### Calculated effective electron mass and minimum direct gap for crystals that contain tellurium

This table contains 18 crystals that contain tellurium with their effective electron mass and minimum direct gap, calculated with PBEsol in Quantum ESPRESSO. The mean atomic mass listed for each crystal follows directly from its formula.

```
crystal,structure,electron mass (mₑ),mean atomic mass (u),minimum direct gap (eV)
Li2ZrTeO6,R3,0.8,32.9,3.224
Na3CaYTe4,P-43m,0.8,78.7,2.416
CsKTe,half-Heusler,0.3,99.9,2.271
GaBiTeO6,P312,0.5,55.8,2.222
Cs2TeBr6,Fm-3m,0.4,97.0,2.178
La2TeO2,I4/mmm,0.5,87.5,2.115
KYTe2,R-3m,0.4,95.8,2.082
CaTeO4,I4_1/a,0.4,38.6,2.059
Be4Te3Se,P-4m2,0.3,62.2,1.716
Mg4PbTe4Se,R3m,0.6,89.4,1.586
Ca4Te3S,Pm-3m,0.3,71.9,1.455
Zn5TeSe2S2,Imm2,0.1,67.7,1.051
MgCd2Te3,P3m1,0.1,105.3,1.025
NaPTeSe,R3m,0.1,65.1,0.989
Zn4TeSe2S,Pmm2,0.1,72.4,0.924
ZnCdTe2,P-4m2,0.1,108.2,0.827
Zn8Cd2TeSeS8,Pm,0.1,60.5,0.556
Mg2Cd2HgTe5,R3m,0.1,111.2,0.460
```

Among the crystals listed, minimum direct gap is largest for Li2ZrTeO6 and smallest for Mg2Cd2HgTe5, with 3.224 eV and 0.460 eV respectively. Minimum direct gap and effective electron mass tend to rise together across the table. The tendency does not hold for CsKTe compared with Mg4PbTe4Se. Although CsKTe has the larger minimum direct gap (2.271 eV, against 1.586 eV for Mg4PbTe4Se), its effective electron mass of 0.3 mₑ is smaller than the 0.6 mₑ of Mg4PbTe4Se. Crystals that contain cadmium (4 entries) have a mean minimum direct gap of 0.717 eV, the others one of 1.878 eV.